Distance to the site's neighbours, density of states near the Fermi level and change in volume per atom across a set of point defects in crystals that contain titanium

The table gives calculated values of the distance to the site's neighbours, density of states near the Fermi level and change in volume per atom for 9 point defects in crystals that contain titanium. The calculations were done in the unnamed code with PBEsol.

| crystal | crystal structure | defect | mean distance to neighbours (Å) | DOS within 0.4 eV of the Fermi level (states/eV per atom) | change in volume (%) |
|---|---|---|---|---|---|
| TiB2 | P6/mmm | V-doped, cell of 24 atoms | 2.34 | 0.18 | -1.138 |
| TiW | Cmmm | Mn-doped, cell of 32 atoms | 2.64 | 1.16 | -1.004 |
| ZrTiN2 | P2/m | 12.5% Hf | 2.25 | 0.37 | -0.153 |
| TiAu | P4/nmm | 12.5% Ag | 2.97 | 0.59 | -0.075 |
| Ti2SnC | P6_3/mmc | Nb-doped, +1.6% biaxial strain in the (0001) plane, cell of 32 atoms | 2.17 | 0.51 | 0.168 |
| Ti6CN5 | C2/m | O-doped, cell of 24 atoms | 2.18 | 0.39 | 0.273 |
| HfTi2N3 | P-3m1 | C-doped, cell of 24 atoms | 2.10 | 0.35 | 0.645 |
| TiS | NiAs type | Zr-doped, cell of 36 atoms | 2.52 | 0.56 | 1.280 |
| TiAl | P4/mmm | 12.5% Zr | 2.87 | 0.86 | 2.476 |

Crystals with a larger distance to the site's neighbours mostly have a higher density of states near the Fermi level as well, although this is a tendency and not a strict rule. V-doped TiB2 and Nb-doped Ti2SnC go against this tendency. V-doped TiB2 has the larger distance to the site's neighbours of the two (2.34 Å against 2.17 Å), but its density of states near the Fermi level (0.18 states/eV per atom) is lower than that of Nb-doped Ti2SnC (0.51 states/eV per atom). Looking at the distance to the site's neighbours, the two ends of the range are TiAu with 12.5% Ag with 2.97 Å and C-doped HfTi2N3 with 2.10 Å. For the crystals that contain nitrogen, 3 in total, the mean distance to the site's neighbours is 2.18 Å. For the rest it is 2.58 Å.